### Table of minimum direct gaps for crystals that contain selenium

The table lists the minimum direct gaps of 10 crystals that contain selenium, as calculated with PBEsol in GPAW 26.7.0. Relaxation of the crystal structures had been carried out with PBE before these calculations. Unlike the other columns, the mean atomic mass is derived directly from the formula rather than calculated.

```
crystal     structure  minimum direct gap (eV)  mean atomic mass (u)
Pb4Te2SeS        P2/m                      0.5                149.38
K8SeS3          Pm-3m                      2.2                 40.66
KVCu2Se4         Ama2                      0.9                 66.63
ZrPbSeO2       P4/mmm                      1.0                 81.88
Pb4SeS3         Pm-3m                      0.3                125.49
Pb3TeSe2         C2/c                      0.4                151.19
ZnCdSe2           R3m                      0.5                 83.93
GaInTl2Se4      I-42m                      0.6                113.65
CaAl4PbSe8       P422                      2.6                 70.50
ScZn2CuSe4      I-42m                      1.3                 69.39
```

With 2.6 eV, the minimum direct gap of CaAl4PbSe8 is the largest in the table. That of Pb4SeS3, 0.3 eV, is the smallest. A general tendency is observed for the minimum direct gap to fall as the mean atomic mass rises. An exception is formed by CaAl4PbSe8 and KVCu2Se4: CaAl4PbSe8 has the higher mean atomic mass (70.50 u against 66.63 u), yet its minimum direct gap is larger (2.6 eV against 0.9 eV). Nearly equal mean atomic mass (70.50 u for CaAl4PbSe8, 69.39 u for ScZn2CuSe4) does not imply similar minimum direct gap here, as the values of 2.6 eV and 1.3 eV show.